For 13 films with (11-20) faces we collect here the density of states near the Fermi level and work function, obtained from calculations with PBEsol in VASP.

```
crystal            crystal structure                     film  DOS within 0.2 eV of the Fermi level (states/eV per atom)  work function (eV)
GaCuPtAs(11-20)                 P3m1                    5.7 Å                                                        0.3                 4.8
NiTe(11-20)                        –   8 Å, Te at the surface                                                        0.6                 4.6
Ti2TaW3(11-20)                  P3m1                    4.5 Å                                                        1.5                 4.6
VP(11-20)                  NiAs type                   12.4 Å                                                        0.8                 4.5
Ti(11-20)                     P6/mmm                   11.3 Å                                                        1.4                 4.5
TaW2C3(11-20)                  P-6m2                    5.9 Å                                                        0.6                 4.5
Si7Pb(11-20)                     R3m                    3.9 Å                                                        0.3                 4.4
Ta6SiAs2P3(11-20)                  –  10 Å, Si at the surface                                                        0.5                 4.3
LaHg2(11-20)                       –   8 Å, Hg at the surface                                                        1.0                 3.9
Sc2In(11-20)                P6_3/mmc                    5.0 Å                                                        1.9                 3.6
Lu(11-20)                        hcp                    8.6 Å                                                        1.8                 3.2
YSc(11-20)                   WC type                   10.3 Å                                                        2.0                 3.1
LaY(11-20)                   WC type                    5.4 Å                                                        2.0                 2.9
```

There is a general tendency for the work function to be smaller where the density of states near the Fermi level is higher. The tendency breaks down for Ti2TaW3(11-20) and Ta6SiAs2P3(11-20): Ti2TaW3(11-20) has the higher density of states near the Fermi level of the two (1.5 states/eV per atom against 0.5 states/eV per atom), yet its work function (4.6 eV) is larger than that of Ta6SiAs2P3(11-20) (4.3 eV).